Films that contain cadmium: electron affinity, ionisation energy and band gap

The following table holds calculated electron affinity, ionisation energy and band gap for 9 films that contain cadmium. GPAW was used with PBE for all of them. Structure relaxation was done separately, with PBEsol.

| crystal | crystal structure | film | electron affinity (eV) | ionisation energy (eV) | band gap (eV) |
|---|---|---|---|---|---|
| CdSnAs2(110) | I-42d | 6.5 Å | 4.7 | 4.935 | 0.3 |
| CdS(110) | zinc blende | 14.4 Å | 4.5 | 5.959 | 1.5 |
| In2CdSe4(101) | I-42m | 10.4 Å | 4.5 | 5.536 | 1.1 |
| MgZnCdO3(11-20) | P3m1 | 10.0 Å | 4.4 | 5.617 | 1.2 |
| Zn2CdHgS4(11-20) | P3m1 | 7.9 Å | 4.1 | 5.975 | 1.8 |
| ZnCdHgTe3(100) | Imm2 | 9.0 Å | 3.9 | 5.046 | 1.2 |
| ZnCdTeSe(11-20) | P3m1 | 8.6 Å | 3.7 | 5.543 | 1.8 |
| ZnCdTe2(110) | I-42d | 8.9 Å | 3.6 | 5.229 | 1.7 |
| CdZnS2(11-20) | R3m | 3.9 Å | 3.4 | 6.039 | 2.6 |

No crystal in the table has an electron affinity above that of CdSnAs2(110), which is 4.7 eV. No crystal has one below that of CdZnS2(11-20), which is 3.4 eV. Crystals with a larger electron affinity mostly have a smaller band gap. Compare CdS(110) with MgZnCdO3(11-20). CdS(110) has an electron affinity of 4.5 eV, MgZnCdO3(11-20) one of 4.4 eV. Still, CdS(110) has a larger band gap, with 1.5 eV against 1.2 eV. Averaged over the 6 crystals that contain zinc, the electron affinity is 3.9 eV. Averaged over the others, it is 4.6 eV.